Crystals that contain cobalt compared by volume per atom, elastic constant C44 and bulk modulus

The table lists the volume per atom, elastic constant C44 and bulk modulus of 6 crystals that contain cobalt, calculated with PET-OMat-S in UPET 0.3.1.

| crystal | volume per atom (Å³) | C44 (GPa) | bulk modulus (GPa) |
|---|---|---|---|
| TaNbCo4 (F-43m) | 12.636 | 130 | 209.5 |
| MnCo2RuGe2 (P-3m1) | 12.667 | 74 | 182.7 |
| TiAlCoPt (P4mm) | 14.129 | 77 | 148.4 |
| ScCo2 (cubic Laves) | 13.613 | 61 | 118.1 |
| CoCuAg2 (P-6m2) | 14.723 | 31 | 117.8 |
| EuCo3Ag2 (P6/mmm) | 17.017 | 41 | 96.4 |

The highest bulk modulus in the table belongs to TaNbCo4 (209.5 GPa), the lowest to EuCo3Ag2 (96.4 GPa). Crystals with a higher bulk modulus tend to have a smaller volume per atom. TiAlCoPt runs against this trend: its bulk modulus is higher than that of ScCo2 (148.4 GPa against 118.1 GPa), yet its volume per atom, at 14.129 Å³, is larger than the 13.613 Å³ of ScCo2.